# Calculated band gap, formation energy and density of crystals of space group Pmc2_1 that contain oxygen

The band gap, formation energy and density of the 9 crystals of space group Pmc2_1 that contain oxygen in the following table are calculated values, obtained with PBEsol as implemented in VASP 6.6.1.

\begin{tabular}{lrrr}
\hline
crystal & band gap (eV) & formation energy (eV/atom) & density (g/cm³) \\
\hline
HgGeH2O4 & 0.413 & -1.0999 & 7.290 \\
InHgSnO4 & 0.000 & -1.2013 & 8.618 \\
Mn2SO3 & 0.241 & -1.3418 & 4.352 \\
MnFeH2O4 & 0.000 & -1.3753 & 4.586 \\
HgSiH2O4 & 0.819 & -1.4239 & 6.899 \\
Mg2AgBiO4 & 0.000 & -1.5368 & 6.663 \\
MgCoO2 & 0.000 & -1.6310 & 4.129 \\
NbGaO4 & 2.076 & -2.2287 & 3.915 \\
ZrSiO4 & 4.477 & -3.0781 & 2.959 \\
\hline
\end{tabular}

Of all the crystals in the table, HgGeH2O4 shows the highest formation energy (−1.0999 eV/atom) and ZrSiO4 the lowest (−3.0781 eV/atom). In general, a higher formation energy goes along with a higher density in this set. The tendency does not hold for every pair. Mn2SO3 has the higher formation energy (−1.3418 eV/atom against −1.4239 eV/atom for HgSiH2O4), yet its density of 4.352 g/cm³ is lower than that of HgSiH2O4, at 6.899 g/cm³. For the 3 crystals that contain mercury, the mean formation energy comes to −1.2417 eV/atom, and for the others to −1.8653 eV/atom.